# Crystals of space group Pmmm: density, minimum direct gap and mean nearest-neighbour distance

The 9 crystals of space group Pmmm in the table below were treated with PBEsol in VASP, and their calculated density, minimum direct gap and mean nearest-neighbour distance are listed. Unlike the other columns, the mean atomic mass is obtained from the formula rather than from the calculations.

\begin{tabular}{lrrrr}
\hline
crystal & density (g/cm³) & minimum direct gap (eV) & mean atomic mass (u) & mean nearest-neighbour distance (Å) \\
\hline
RbKBrF & 3.49 & 4.4 & 56 & 3.1165 \\
KMgHBr2 & 3.27 & 4.3 & 45 & 2.5257 \\
Hf2SiSnO8 & 7.74 & 2.0 & 53 & 1.9571 \\
ZrTi3O8 & 4.57 & 1.9 & 30 & 1.9656 \\
Hf3TiO8 & 9.64 & 1.7 & 59 & 2.1247 \\
Hf3SiO8 & 9.64 & 1.5 & 58 & 2.0570 \\
Ge3SnO8 & 6.33 & 1.0 & 39 & 1.9081 \\
ZrGeO4 & 5.60 & 1.0 & 38 & 1.9696 \\
Pb8Te7S & 8.26 & 0.4 & 161 & 3.1427 \\
\hline
\end{tabular}

In general, the mean nearest-neighbour distance tends to be larger where the mean atomic mass is higher. This tendency is not without exceptions. Hf2SiSnO8 has a higher mean atomic mass than ZrGeO4 (53 u against 38 u), yet its mean nearest-neighbour distance is smaller (1.9571 Å against 1.9696 Å). Hf3TiO8 also departs from the trend when compared with RbKBrF, as it combines a higher mean atomic mass (59 u versus 56 u) with a smaller mean nearest-neighbour distance (2.1247 Å versus 3.1165 Å).